In this example, VASP and PBE were used to calculate the maximum gap near the Fermi level and change in volume per atom for 16 point defects in crystals that contain tellurium, and the results are collected in the table below.

| crystal | crystal structure | defect | max. gap near the Fermi level (eV) | change in volume (%) |
|---|---|---|---|---|
| Sc2GeTe4 | I-4m2 | Sn-doped, cell of 35 atoms | 0.42 | 1.387 |
| Cd8Te3SeS4 | P3m1 | 25% P | 0.36 | -0.571 |
| KAlTeSe | Fmmm | Cd-doped, cell of 32 atoms | 2.06 | 0.939 |
| MgCdTe2 | P3m1 | 25% In | 0.72 | 2.368 |
| Zn2TeSe | R3m | In-doped, cell of 28 atoms | 0.43 | 3.063 |
| ZnCd2Te3 | P3m1 | Mg-doped, cell of 24 atoms | 0.71 | 1.187 |
| K2MnTe2 | Ibam | Bi-doped, cell of 30 atoms | 0.57 | 3.650 |
| ZnIn2Te4 | I-4 | Si-doped, −1.6% biaxial strain in the (001) plane, cell of 35 atoms | 0.75 | -0.231 |
| TeO2 | P4_32_12 | P-doped, cell of 24 atoms | 1.15 | 6.101 |
| Mg4Te2SeS | Pm | P-doped, cell of 32 atoms | 1.59 | -0.702 |
| PbTe | rock salt | Cu-doped, cell of 32 atoms | 0.70 | -0.960 |
| MgTe2 | Pa-3 | As-doped, cell of 24 atoms | 0.95 | -1.522 |
| Mg3Cd5Te8 | Amm2 | Hg-doped, cell of 32 atoms | 1.00 | 0.099 |
| MgZn2HgTe4 | P-4m2 | V-doped, cell of 32 atoms | 0.21 | 0.498 |
| Mg3PbTe2Se2 | R3m | Ga-doped, cell of 32 atoms | 0.23 | 0.134 |
| Cd4HgTe5 | R3m | Mg-doped, cell of 30 atoms | 0.22 | -0.333 |

A quick scan shows that the change in volume per atom ranges from -1.522 % for As-doped MgTe2 up to 6.101 % for P-doped TeO2. A first guess might be that maximum gap near the Fermi level and change in volume per atom go together, but in this table they show no clear relation.